The table below collects the calculated formation energy and volume per atom of 11 crystals that contain titanium, obtained with LDA in VASP. Mean atomic masses are taken from the formula rather than from the calculations.

| crystal | formation energy (eV/atom) | mean atomic mass (u) | volume per atom (Å³) |
|---|---|---|---|
| Zr2HfTiO8 (Immm) | -3.72 | 45 | 11.8 |
| SrSc2TiO6 (R3) | -3.67 | 32 | 11.8 |
| TiZnWO6 (Cm) | -2.58 | 44 | 11.3 |
| TiAlBi2O6 (I4/m) | -2.44 | 59 | 11.1 |
| TiSeS (R3m) | -1.19 | 53 | 18.8 |
| ZrTiC2 (P-3m1) | -0.86 | 41 | 11.1 |
| Ti2Ni2SiGe (Pmn2_1) | -0.85 | 52 | 12.8 |
| Ti3TaTe8 (P-3m1) | -0.62 | 112 | 24.7 |
| Ti3Sn (P6_3/mmc) | -0.36 | 66 | 16.8 |
| TiTaW2Si4 (Pmm2) | -0.29 | 89 | 14.6 |
| HfTi2 (C2/m) | 0.03 | 91 | 17.7 |

Between Zr2HfTiO8 and HfTi2 lies the full spread in formation energy, from -3.72 eV/atom to 0.03 eV/atom. Where the formation energy is higher, the mean atomic mass is usually higher too. Against this tendency, ZrTiC2 has a higher formation energy than Zr2HfTiO8 (-0.86 eV/atom against -3.72 eV/atom) but a lower mean atomic mass (41 u against 45 u). A further exception is found for Ti2Ni2SiGe and TiAlBi2O6. Ti2Ni2SiGe has the higher formation energy (-0.85 eV/atom against -2.44 eV/atom), yet its mean atomic mass of 52 u is lower than the 59 u of TiAlBi2O6. Among the 4 crystals that contain oxygen, the mean formation energy is -3.10 eV/atom, compared with -0.59 eV/atom for the remaining ones.